Below, the table shows the longitudinal speed of sound and elastic constant C12 of 12 crystals that contain lead, as we calculate them with PET-OMAD-S in UPET.

| crystal | structure | longitudinal speed of sound (km/s) | C12 (GPa) |
|---|---|---|---|
| Si7PbC8 | R3m | 9.088 | 106 |
| NbPbO3 | cubic perovskite | 5.381 | 98 |
| Si3Pb3N8 | P-6 | 5.253 | 83 |
| Sn4PbS5 | I4/mmm | 4.001 | 70 |
| PbO | rock salt | 3.592 | 47 |
| Ge11Pb3 | R3m | 3.534 | 33 |
| CdPb3Se3S | R3m | 3.212 | 40 |
| CdPb2Se3 | P-3m1 | 3.193 | 40 |
| Pb2TeS | R-3m | 3.123 | 26 |
| GeSn2Pb | P3m1 | 3.022 | 31 |
| SnPbSeS | P3m1 | 2.872 | 21 |
| SiSn2Pb5 | R3m | 2.578 | 25 |

Of all the crystals here, Si7PbC8 shows the highest longitudinal speed of sound, at 9.088 km/s, while SiSn2Pb5 shows the lowest longitudinal speed of sound, at 2.578 km/s. As a rule, the table shows a higher elastic constant C12 for crystals whose longitudinal speed of sound is higher. Compared with CdPb2Se3, Ge11Pb3 goes against the trend. It has a higher longitudinal speed of sound, 3.534 km/s instead of 3.193 km/s, and still its elastic constant C12 of 33 GPa is lower than the 40 GPa of CdPb2Se3. The 3 crystals that contain silicon have a mean longitudinal speed of sound of 5.640 km/s, while the others average 3.548 km/s.